### Results for selenium-doped crystals that contain fluorine: distance to the site's neighbours and gap between filled and empty levels

Below are the distance to the site's neighbours and gap between filled and empty levels of 9 selenium-doped crystals that contain fluorine, all calculated with PBEsol in Quantum ESPRESSO.

| crystal | crystal structure | defect | mean distance to neighbours (Å) | gap between filled and empty levels (eV) |
|---|---|---|---|---|
| SrHF | I-4m2 | Se-doped, +0.75% biaxial strain in the (001) plane, cell of 24 atoms | 2.7575 | 0.00 |
| BaBrF | P4/nmm | Se-doped, cell of 24 atoms | 3.3666 | 0.19 |
| MnF2 | P4_2/mnm | Se-doped, cell of 24 atoms | 2.3690 | 0.00 |
| PbClF | P4/nmm | Se-doped, cell of 24 atoms | 3.2912 | 0.15 |
| Ba2HF3 | R3m | Se-doped, cell of 24 atoms | 2.9369 | 0.00 |
| Cs4IClF2 | P4/m | Se-doped, cell of 32 atoms | 3.6648 | 0.08 |
| Sr2AsF | P4/mmm | Se-doped, −3% biaxial strain in the (001) plane, cell of 32 atoms | 3.2327 | 0.00 |
| CaF2 | fluorite | Se-doped, cell of 24 atoms | 2.6261 | 0.00 |
| Cs2IF | P4/mbm | Se-doped, cell of 32 atoms | 4.0179 | 0.64 |

The largest distance to the site's neighbours belongs to Se-doped Cs2IF (4.0179 Å), while Se-doped MnF2 has the smallest (2.3690 Å). Broadly speaking, a crystal with a larger gap between filled and empty levels also has a larger distance to the site's neighbours, but the pattern is not strict. Se-doped BaBrF doesn't follow this. Its gap between filled and empty levels is larger than that of Se-doped Cs4IClF2 (0.19 eV against 0.08 eV), yet its distance to the site's neighbours, 3.3666 Å, is smaller than the 3.6648 Å of Se-doped Cs4IClF2.